The values in the table were not taken from experiment but calculated with r2SCAN in VASP: they gave the distance to the site's neighbours, change in volume per atom and maximum gap near the Fermi level of 8 arsenic-doped crystals that contain germanium.

```json
[
  {"crystal": "Si3Ge5", "crystal structure": "Pmm2", "defect": "As-doped, cell of 32 atoms", "mean distance to neighbours (Å)": 2.4971, "change in volume (%)": 0.19, "max. gap near the Fermi level (eV)": 0.451},
  {"crystal": "SiGe2", "crystal structure": "Pm", "defect": "As-doped, cell of 24 atoms", "mean distance to neighbours (Å)": 2.4634, "change in volume (%)": 0.33, "max. gap near the Fermi level (eV)": 0.500},
  {"crystal": "Si2Ge", "crystal structure": "C2/m", "defect": "As-doped, cell of 24 atoms", "mean distance to neighbours (Å)": 2.4493, "change in volume (%)": -0.23, "max. gap near the Fermi level (eV)": 0.444},
  {"crystal": "Si5Ge", "crystal structure": "Cm", "defect": "As-doped, cell of 36 atoms", "mean distance to neighbours (Å)": 2.4408, "change in volume (%)": 0.29, "max. gap near the Fermi level (eV)": 0.391},
  {"crystal": "Si11Ge", "crystal structure": "Pmm2", "defect": "As-doped, cell of 24 atoms", "mean distance to neighbours (Å)": 2.4341, "change in volume (%)": 0.07, "max. gap near the Fermi level (eV)": 0.591},
  {"crystal": "Si2GeC", "crystal structure": "I-42d", "defect": "As-doped, cell of 32 atoms", "mean distance to neighbours (Å)": 2.3940, "change in volume (%)": -0.35, "max. gap near the Fermi level (eV)": 0.488},
  {"crystal": "GeSiC2", "crystal structure": "P-4m2", "defect": "As-doped, cell of 32 atoms", "mean distance to neighbours (Å)": 2.2389, "change in volume (%)": 4.63, "max. gap near the Fermi level (eV)": 0.801},
  {"crystal": "GeN2", "crystal structure": "Pa-3", "defect": "As-doped, cell of 24 atoms", "mean distance to neighbours (Å)": 2.0905, "change in volume (%)": 2.42, "max. gap near the Fermi level (eV)": 0.864}
]
```

In this set, the maximum gap near the Fermi level ranged from 0.391 eV for As-doped Si5Ge to 0.864 eV for As-doped GeN2. As a rule, though not without exceptions, the crystals with the larger maximum gap near the Fermi level were those with the smaller distance to the site's neighbours. This did not hold for As-doped Si3Ge5 and As-doped Si5Ge. Although the maximum gap near the Fermi level was larger for As-doped Si3Ge5 (0.451 eV) than for As-doped Si5Ge (0.391 eV), the distance to the site's neighbours of As-doped Si3Ge5 (2.4971 Å) was larger than that of As-doped Si5Ge (2.4408 Å).